Crystals that contain oxygen: band gaps

We calculate the band gaps of 12 crystals that contain oxygen. We use SCAN and run the calculations in VASP. The table below shows the results. The geometries are those relaxed with PBE, not with the method used for the values. No calculation gives the mean atomic mass. We take it from the formula. These calculations do not show whether all of these crystals can be made. Some of them exist only on paper.

```
crystal    structure  mean atomic mass (u)  band gap (eV)
SrHfO3        I4/mcm                  62.8           4.52
CdSO4         Pmn2_1                  34.7           3.57
Li2TaNbO6         Cm                  38.4           3.23
TaO2F       P4_2/mmc                  58.0           2.38
SrSn2PbO6      I-42m                  62.8           1.81
Sr2TiPbO6     P4/mmm                  52.6           0.40
Fe2O3         I4/mmm                  31.9           0.35
Hf2TiWO8        C2/m                  59.7           0.00
LaV2AgO6      P4/mmm                  44.5           0.00
TaRuO4          Cmmm                  57.7           0.00
Ba2TaRuO6     P4/mmm                  65.3           0.00
Na2NbAuO4      P-6m2                  50.0           0.00
```

TaO2F and TaRuO4 match closely in mean atomic mass, at 58.0 u and 57.7 u. In band gap they differ clearly, with 2.38 eV and 0.00 eV. The band gap neither rises nor falls in any clear way with the mean atomic mass here.